Calculations with PBE in Quantum ESPRESSO give the mean nearest-neighbour distance and density of states near the Fermi level of 9 films that contain tungsten. The table collects the results.

```
crystal          crystal structure                    film  mean nearest-neighbour distance (Å)  DOS within 0.2 eV of the Fermi level (states/eV per atom)
WSi2(110)                   I4/mmm                   9.1 Å                                2.535                                                      0.504
WP2(010)                    Cmc2_1                  16.8 Å                                2.288                                                      0.329
WC(11-20)                  WC type                  10.2 Å                                2.149                                                      0.370
W6Mo(11-20)                    R-3                  17.9 Å                                2.678                                                      0.611
HfCo2WSi2(010)              Pmc2_1                  21.2 Å                                2.396                                                      0.583
NbW(001)                      Cmme                   9.2 Å                                2.746                                                      0.725
TaPtWSi2Ge(100)                  –  8 Å, Pt at the surface                                2.638                                                      0.667
WMoSi4(100)                   C2/m                  11.8 Å                                2.565                                                      0.426
ReW4(100)                     C2/m                   6.5 Å                                2.617                                                      1.133
```

The mean nearest-neighbour distance and the density of states near the Fermi level tend to rise together. Where the mean nearest-neighbour distance is larger, the density of states near the Fermi level is mostly higher too. Compare W6Mo(11-20) and ReW4(100). The mean nearest-neighbour distance of W6Mo(11-20) is larger, at 2.678 Å against 2.617 Å. Yet its density of states near the Fermi level is lower: 0.611 states/eV per atom against 1.133 states/eV per atom.

The crystals TaPtWSi2Ge(100) and ReW4(100) have almost equal mean nearest-neighbour distance (2.638 Å and 2.617 Å). Yet their density of states near the Fermi level is clearly different (0.667 states/eV per atom and 1.133 states/eV per atom). Of all entries, ReW4(100) has the highest density of states near the Fermi level (1.133 states/eV per atom). At the other end stands WP2(010), with 0.329 states/eV per atom.